Table of transverse speed of sound and minimum optical phonon frequency for crystals of space group Pm

The table lists the transverse speed of sound and minimum optical phonon frequency of 9 crystals of space group Pm. All values were calculated with PBEsol in the unnamed code.

| crystal | transverse speed of sound (km/s) | min. optical phonon at Γ (cm⁻¹) |
|---|---|---|
| Si7GeC8 | 7.08 | 159.0 |
| Si7SnC8 | 6.48 | 119.6 |
| ZrSi7C8 | 5.71 | 104.5 |
| Ga7BN8 | 4.47 | 140.8 |
| Si3Ge2SnN8 | 4.11 | 83.8 |
| Ta2NbCN2 | 3.79 | 131.7 |
| Ga7BP8 | 3.76 | 76.5 |
| Al2Ga4As3P3 | 3.31 | 61.8 |
| Mg2ZnCdO4 | 2.74 | 77.1 |

In most cases, a higher minimum optical phonon frequency goes with a higher transverse speed of sound. There may be exceptions. Compare Ga7BN8 with Si7SnC8. The minimum optical phonon frequency is higher for Ga7BN8 (140.8 cm⁻¹) than for Si7SnC8 (119.6 cm⁻¹). But the transverse speed of sound of Ga7BN8 (4.47 km/s) is lower than that of Si7SnC8 (6.48 km/s). We split the table into two groups. The 4 crystals that contain silicon have a mean transverse speed of sound of 5.85 km/s. The others average 3.61 km/s.